The table below lists the Young's modulus and mean nearest-neighbour distance of 14 crystals that contain magnesium, calculated with PET-OMat-S in UPET.

| crystal | structure | Young's modulus (GPa) | mean nearest-neighbour distance (Å) |
|---|---|---|---|
| Li5MgP | P4/mmm | 30.5 | 2.6444 |
| MgAgSb | P4/nmm | 43.4 | 2.9270 |
| Mg2Hg3Pt3 | Pm | 43.8 | 2.7683 |
| MgCdS2 | P-4m2 | 49.7 | 2.4958 |
| Mg2ZrVS6 | R3 | 72.4 | 2.4453 |
| Sr2MgS3 | P-3m1 | 74.9 | 2.8597 |
| MgGePb2N4 | Ama2 | 78.8 | 2.0369 |
| Mg2Cu2SnSb | P-4m2 | 84.3 | 2.6939 |
| Mg3CdO4 | P3m1 | 105.9 | 2.0146 |
| LiMg4B3N6 | Im-3m | 129.3 | 1.6744 |
| Mg2ZnN2 | I4/mmm | 150.6 | 1.9756 |
| MgIr3N | Pm-3m | 212.5 | 2.2218 |
| MgTa2O6 | Cmmm | 227.3 | 1.9652 |
| MgNiO2 | C2/m | 245.5 | 2.1104 |

- In most cases, the crystals whose mean nearest-neighbour distance is larger are those whose Young's modulus is lower.
- Not every pair fits. Take MgNiO2 (mean nearest-neighbour distance 2.1104 Å, Young's modulus 245.5 GPa) and LiMg4B3N6 (mean nearest-neighbour distance 1.6744 Å, Young's modulus 129.3 GPa): MgNiO2 has the larger mean nearest-neighbour distance, yet its Young's modulus is higher.
- A further exception appears when Sr2MgS3 is compared with Li5MgP. The mean nearest-neighbour distance of Sr2MgS3 is larger, at 2.8597 Å versus 2.6444 Å, while the Young's modulus of Sr2MgS3 is higher, at 74.9 GPa versus 30.5 GPa.
- The largest mean nearest-neighbour distance in the table belongs to MgAgSb and the smallest mean nearest-neighbour distance to LiMg4B3N6.